A table of volume per atom and formation energy for crystals that contain silver

Below are 11 crystals that contain silver with their volume per atom and formation energy, each calculated with PBE using SIESTA.

```
crystal              volume per atom (Å³)  formation energy (eV/atom)
Hf4ZnAl4Ga2Ag (P-1)                17.345                       -0.38
Ni2Cu3Ag (Amm2)                    12.540                        0.13
Hf4ZnAlGa5Ag (P-1)                 17.343                       -0.33
Zn4Ag2AuPt (Pmmm)                  15.739                       -0.23
CuAg5Sn2 (Pmm2)                    18.608                        0.03
In3CuAg2Au9 (P3m1)                 20.653                        0.05
CoAgSi2 (Pmc2_1)                   14.394                       -0.08
Rb2AgBiCl6 (P4/mmm)                34.226                       -1.39
CoAgSiGe (Pmc2_1)                  15.389                       -0.03
Sc2AgGeN4 (P-6m2)                  13.357                       -0.69
Ag3Sn (Pmmn)                       19.601                       -0.02
```

In this table, Ni2Cu3Ag has the highest formation energy, at 0.13 eV/atom, and Rb2AgBiCl6 the lowest, at -1.39 eV/atom. Knowing the formation energy of a crystal here tells you little about its volume per atom. Crystals that contain copper, 3 in this table, average 0.07 eV/atom in formation energy, while the others average -0.39 eV/atom.